Crystals of space group P4/mmm and their calculated effective hole mass, minimum direct gap and mean nearest-neighbour distance

Using PBE in GPAW, we obtain the effective hole mass, minimum direct gap and mean nearest-neighbour distance of 7 crystals of space group P4/mmm. The table below lists the results.

\begin{tabular}{lrrr}
\hline
crystal & hole mass (mₑ) & minimum direct gap (eV) & mean nearest-neighbour distance (Å) \\
\hline
RbKSn2I6 & 0.044 & 0.425 & 3.39 \\
CsRbPb2Br6 & 0.174 & 1.718 & 3.23 \\
CsRbSn2Br6 & 0.069 & 0.644 & 3.18 \\
Cs2GePbCl6 & 0.171 & 1.359 & 2.94 \\
BaSrO2 & 0.920 & 2.329 & 2.71 \\
BaCa2Sn3O9 & 1.500 & 1.971 & 2.20 \\
ScHF2 & 0.674 & 3.008 & 1.99 \\
\hline
\end{tabular}

The minimum direct gap and the mean nearest-neighbour distance largely run against each other: a larger minimum direct gap usually comes with a smaller mean nearest-neighbour distance. The tendency does not hold for CsRbPb2Br6 and CsRbSn2Br6. With 1.718 eV against 0.644 eV, CsRbPb2Br6 has the larger minimum direct gap, yet its mean nearest-neighbour distance is larger: 3.23 Å against 3.18 Å. The mean nearest-neighbour distance is largest for RbKSn2I6, at 3.39 Å, and smallest for ScHF2, at 1.99 Å.